# Crystals of space group P-4m2 that contain bismuth: volumes per atom

We calculated volumes per atom for 9 crystals of space group P-4m2 that contain bismuth. The runs used PBE in GPAW. Results are in the table. The mean atomic mass is not a calculated result. It follows from the formula.

```
crystal	mean atomic mass (u)	volume per atom (Å³)
TaBiO4	76	12.727
BiSbO4	66	13.307
B2BiAs	76	17.157
Ga6BiSbAs4	87	26.404
Ga2BiAs	106	28.429
Ga4BiSb3	107	30.793
AlInBi2	140	36.388
Ba3Ca2Bi3	140	41.909
Ba3Sr2Bi3	152	43.671
```

The volume per atom of Ba3Sr2Bi3 is the largest in the set (43.671 Å³). The volume per atom of TaBiO4 is the smallest (12.727 Å³). Crystals with a higher mean atomic mass mostly have a larger volume per atom as well. Compare TaBiO4 and BiSbO4. Mean atomic mass: 76 u and 66 u. Volume per atom: 12.727 Å³ and 13.307 Å³. So TaBiO4 has the higher mean atomic mass but the smaller volume per atom.